**Crystals of space group C2: band gaps**

Below are the band gaps of 14 crystals of space group C2. We calculated them with LDA, using GPAW 26.7.0. Structural relaxation was done first, with PBE+D3(BJ), not with the method used for the values here. Bear in mind that the mean atomic mass is not a computed value. The formula fixes it.

<table>
<tr><th>crystal</th><th>mean atomic mass (u)</th><th>band gap (eV)</th></tr>
<tr><td>AlPTe2S2</td><td>63</td><td>0.362</td></tr>
<tr><td>TiIrBr6</td><td>90</td><td>0.000</td></tr>
<tr><td>AlGaCl6</td><td>39</td><td>3.452</td></tr>
<tr><td>Li3AlGa2S6</td><td>32</td><td>1.441</td></tr>
<tr><td>TaAgP2Se6</td><td>82</td><td>0.000</td></tr>
<tr><td>ZrTa2PtSe8</td><td>107</td><td>0.000</td></tr>
<tr><td>GeSnSe4</td><td>85</td><td>0.000</td></tr>
<tr><td>TeSe11</td><td>83</td><td>0.259</td></tr>
<tr><td>TeSeO6</td><td>38</td><td>1.862</td></tr>
<tr><td>TiCdCl6</td><td>47</td><td>1.767</td></tr>
<tr><td>LuYCl6</td><td>60</td><td>4.399</td></tr>
<tr><td>NbIBrO</td><td>79</td><td>0.619</td></tr>
<tr><td>AgSbP2Se6</td><td>77</td><td>0.776</td></tr>
<tr><td>VAgP2Se6</td><td>69</td><td>0.000</td></tr>
</table>

Compare the mean atomic mass with the band gap. In most cases the crystal whose mean atomic mass is higher has the smaller band gap. LuYCl6 is an exception. Its mean atomic mass is higher than that of Li3AlGa2S6 (60 u against 32 u). Yet its band gap is larger: 4.399 eV against 1.441 eV. The mean band gap is 3.206 eV for the 3 crystals that contain chlorine, and 0.484 eV for the rest. With LDA, calculated band gaps tend to fall below measured values.